The table covers 8 crystals that contain lanthanum. Each row gives the formation energy and density as calculated with r2SCAN+rVV10 in VASP 6.6.1.

```
crystal,formation energy (eV/atom),density (g/cm³)
LaC6 (Pm-3m),1.86,4.8
LaNbSiGeO8 (I-4m2),-2.81,5.2
LaAlO3 (P3m1),-3.08,5.4
LaS (rock salt),-2.52,5.6
LaYAl2O6 (Imm2),-3.74,6.0
LaYO3 (P3m1),-3.85,6.2
LaAg (CsCl type),-0.26,7.5
LaPd2Ge2 (I4/mmm),-0.90,8.5
```

The extremes of the density are LaPd2Ge2 at 8.5 g/cm³ and LaC6 at 4.8 g/cm³. Sorting by density does not put the formation energy in any recognizable order.